We consider 18 nickel-doped crystals. Their distance to the site's neighbours and maximum gap near the Fermi level were computed in the unnamed code at the HSE06 level and are listed below.

| crystal | crystal structure | defect | mean distance to neighbours (Å) | max. gap near the Fermi level (eV) |
|---|---|---|---|---|
| Ge | P4_32_12 | Ni-doped, cell of 48 atoms | 2.346 | 0.3 |
| BaSi2 | Pnma | Ni-doped, cell of 24 atoms | 2.387 | 0.6 |
| CuInS2 | I-42d | Ni-doped, cell of 40 atoms | 2.264 | 0.6 |
| La3Au3Bi4 | I-43d | Ni-doped, cell of 40 atoms | 2.913 | 0.6 |
| Cu2ZnSnS4 | I-4 | Ni-doped, cell of 32 atoms | 2.295 | 0.7 |
| Cu3AsS4 | Pmn2_1 | Ni-doped, cell of 32 atoms | 2.217 | 0.8 |
| PbSe | rock salt | Ni-doped, cell of 32 atoms | 3.038 | 0.8 |
| PbS | rock salt | Ni-doped, cell of 32 atoms | 2.944 | 1.0 |
| PbTe | rock salt | Ni-doped, cell of 32 atoms | 3.051 | 1.3 |
| GeO2 | P4_12_12 | Ni-doped, cell of 24 atoms | 1.773 | 1.7 |
| GaN | zinc blende | Ni-doped, cell of 32 atoms | 1.937 | 2.3 |
| MgAl2O4 | Cmcm | Ni-doped, cell of 70 atoms | 1.951 | 2.7 |
| CuPN2 | I-42d | Ni-doped, cell of 64 atoms | 2.098 | 2.8 |
| AlN | wurtzite | Ni-doped, cell of 72 atoms | 1.932 | 2.8 |
| Ga2O3 | C2/m | Ni-doped, cell of 30 atoms | 1.840 | 3.0 |
| BN | wurtzite | Ni-doped, cell of 72 atoms | 1.785 | 3.2 |
| SiN2 | Pa-3 | Ni-doped, cell of 48 atoms | 1.912 | 3.7 |
| Li2O | Pnma | Ni-doped, cell of 48 atoms | 2.169 | 4.2 |

Among these crystals, the distance to the site's neighbours of Ni-doped PbTe is largest, namely 3.051 Å. That of Ni-doped GeO2 is smallest, namely 1.773 Å. The maximum gap near the Fermi level and the distance to the site's neighbours tend to move in opposite directions. Where the maximum gap near the Fermi level is larger, the distance to the site's neighbours is mostly smaller. Ni-doped Li2O is an exception. Its maximum gap near the Fermi level is larger than that of Ni-doped GeO2 (4.2 eV against 1.7 eV). Yet its distance to the site's neighbours, 2.169 Å, is larger than that of Ni-doped GeO2, 1.773 Å. The same holds for Ni-doped PbTe and Ni-doped CuInS2. The maximum gap near the Fermi level of Ni-doped PbTe is 1.3 eV, and that of Ni-doped CuInS2 is 0.6 eV. Thus Ni-doped PbTe has the larger maximum gap near the Fermi level. Its distance to the site's neighbours of 3.051 Å is nevertheless larger than the 2.264 Å of Ni-doped CuInS2.